**Films with (001) faces: band gap and ionisation energy**

Calculated with PBE+D4 in CP2K 2026.2, the band gap and ionisation energy of 6 films with (001) faces are collected in the table below. All calculations start from structures previously relaxed with PBEsol.

```
crystal      crystal structure    film  band gap (eV)  ionisation energy (eV)
KF(001)              rock salt  21.3 Å          5.371                     6.0
CsCNO(001)                Pnma  11.2 Å          4.508                     5.6
Li2HIO(001)               Pnma   6.5 Å          4.040                     6.0
AlN(001)             rock salt  22.2 Å          3.533                     4.8
SrO(001)             rock salt  15.4 Å          2.701                     3.5
Na2S(001)                 Pnma   4.2 Å          1.621                     3.0
```

The ionisation energy and the band gap tend to rise together: crystals with a higher ionisation energy mostly show a larger band gap. The tendency does not hold for Li2HIO(001) and CsCNO(001). Of the two, Li2HIO(001) has the higher ionisation energy (6.0 eV against 5.6 eV), while its band gap is smaller: 4.040 eV against 4.508 eV. The largest band gap in the table belongs to KF(001) (5.371 eV), the smallest to Na2S(001) (1.621 eV).